Crystals that contain cadmium: band gap, effective electron mass and effective hole mass

We use FLEUR MaX-R8.1 with PBE to calculate the band gap, effective electron mass and effective hole mass of 8 crystals that contain cadmium. The table shows the results. For the geometry, we rely on a prior relaxation with PBEsol.

```
crystal             band gap (eV)  electron mass (mₑ)  hole mass (mₑ)
MgZn2CdSe2S2 (P2)            1.63               0.152            0.37
MgCd2Te3 (P3m1)              1.15               0.098            0.23
Mg3Cd2O5 (I4/mmm)            0.93               0.233            0.70
In2CdTe4 (I-4)               0.90               0.095            0.18
CdTe (zinc blende)           0.75               0.063            0.15
MgCdHgTe3 (P3m1)             0.38               0.042            0.11
NaCdCuTe2 (P-4m2)            0.36               0.058            0.15
CdHgS2 (P-4m2)               0.30               0.043            0.12
```

As a rule, the table shows a larger band gap for crystals whose effective electron mass is larger. Compared with MgZn2CdSe2S2, Mg3Cd2O5 goes against the trend. It has a larger effective electron mass, 0.233 mₑ instead of 0.152 mₑ, and still its band gap of 0.93 eV is smaller than the 1.63 eV of MgZn2CdSe2S2. For the band gap, we find a mean of 1.02 eV among the 4 crystals that contain magnesium and a mean of 0.58 eV among the others. The band gap ranges from 0.30 eV for CdHgS2 up to 1.63 eV for MgZn2CdSe2S2.